The following table gives volume per atom, elastic constant C13 and transverse speed of sound for 11 crystals that contain gallium. The values were obtained from PET-MAD-S 1.6 calculations performed with UPET.

| crystal | volume per atom (Å³) | C13 (GPa) | transverse speed of sound (km/s) |
|---|---|---|---|
| ScAl2GaN4 (P4mm) | 9.378 | 150 | 5.9 |
| Al5GaN6 (P31m) | 10.577 | 95 | 5.7 |
| AlGa2N3 (I-4m2) | 11.058 | 151 | 4.7 |
| Al2GaAsN2 (I-4m2) | 14.047 | 112 | 3.8 |
| CaScGaN2 (R3m) | 14.052 | 42 | 4.3 |
| Ga2BP3 (P3m1) | 17.235 | 45 | 4.2 |
| AlGa5As2P4 (P3m1) | 21.294 | 27 | 3.3 |
| Zr2GaSb3 (P-4m2) | 22.699 | 58 | 2.6 |
| AlGa2SbAs2 (I-4m2) | 24.784 | 45 | 2.8 |
| Ga5In3Sb8 (P3m1) | 31.197 | 22 | 2.2 |
| AlGaIn2Sb4 (I-42m) | 32.029 | 35 | 2.1 |

The transverse speed of sound ranges from 2.1 km/s for AlGaIn2Sb4 to 5.9 km/s for ScAl2GaN4. In general, the volume per atom is smaller where the transverse speed of sound is higher, although the trend is not strict.

The tendency does not hold for CaScGaN2 compared with Al2GaAsN2. Although the transverse speed of sound of CaScGaN2 is higher, 4.3 km/s as opposed to 3.8 km/s, its volume per atom of 14.052 Å³ is larger than the 14.047 Å³ of Al2GaAsN2. A mean transverse speed of sound of 2.4 km/s is found for the 4 entries that contain antimony, as against 4.6 km/s for the others.